The table lists the mean nearest-neighbour distance and lattice parameter c of 7 crystals of space group Pmm2 that contain oxygen, calculated with PBE in ABINIT.

```
crystal     mean nearest-neighbour distance (Å)  c (Å)
SiGe3O8                                  1.8423   5.69
TiSnPb2O6                                2.0390   4.97
BaTi2PbO6                                2.0212   4.61
BaSrZrTiO6                               2.1230   4.21
Ba2TiSnO6                                2.1488   4.19
BaSrHfTiO6                               2.1233   4.17
BaSrTi2O6                                2.0750   4.08
```

The lattice parameter c and the mean nearest-neighbour distance tend to move in opposite directions across the table. A counterexample is Ba2TiSnO6, whose lattice parameter c of 4.19 Å is larger than the 4.08 Å of BaSrTi2O6, while its mean nearest-neighbour distance, 2.1488 Å, is larger than the 2.0750 Å found for BaSrTi2O6. No crystal in the table exceeds the mean nearest-neighbour distance of Ba2TiSnO6 (2.1488 Å), and none falls below that of SiGe3O8 (1.8423 Å).

Such calculations leave open whether each crystal here can actually be made, and a few are known only on paper.